### Computed mean nearest-neighbour distance and surface energy, films with (100) faces

Given: the mean nearest-neighbour distance and surface energy of 14 films with (100) faces, as calculated with PET-MAD-S 1.6 in UPET 0.3.1.

| crystal | crystal structure | film | mean nearest-neighbour distance (Å) | surface energy (J/m²) |
|---|---|---|---|---|
| GaAlN2(100) | Pmn2_1 | 4.7 Å | 1.83 | 2.3 |
| ZnO(100) | P4_2/mnm | 5.5 Å | 1.86 | 0.7 |
| ZnSnN2(100) | Pca2_1 | 8.9 Å | 1.97 | 1.4 |
| Ti2N(100) | I4_1/amd | 8.2 Å | 2.02 | 2.1 |
| Sc2O3(100) | C2/m | 10.8 Å | 2.06 | 1.4 |
| MgCdF4(100) | Cmmm | 3.5 Å | 2.07 | 0.9 |
| HfTiN(100) | Cmmm | 10.4 Å | 2.12 | 2.2 |
| Li3PS4(100) | I-42m | 11.1 Å | 2.16 | 0.5 |
| SrNi2Ge2(100) | I4/mmm | 8.4 Å | 2.46 | 1.1 |
| BaZnAsF(100) | P4/nmm | 6.3 Å | 2.50 | 0.7 |
| LaPd2Ge2(100) | I4/mmm | 4.4 Å | 2.56 | 1.2 |
| TiVGe2(100) | Immm | 5.3 Å | 2.57 | 1.7 |
| W2Mo3(100) | C2/m | 6.4 Å | 2.58 | 3.4 |
| ZrAl3(100) | I4/mmm | 8.0 Å | 2.82 | 1.8 |

The mean nearest-neighbour distance ranges from 1.83 Å for GaAlN2(100) to 2.82 Å for ZrAl3(100). Across this table, mean nearest-neighbour distance and surface energy vary without a clear connection. With almost equal mean nearest-neighbour distance, 2.56 Å for LaPd2Ge2(100) and 2.58 Å for W2Mo3(100), the two still differ clearly in surface energy, 1.2 J/m² against 3.4 J/m².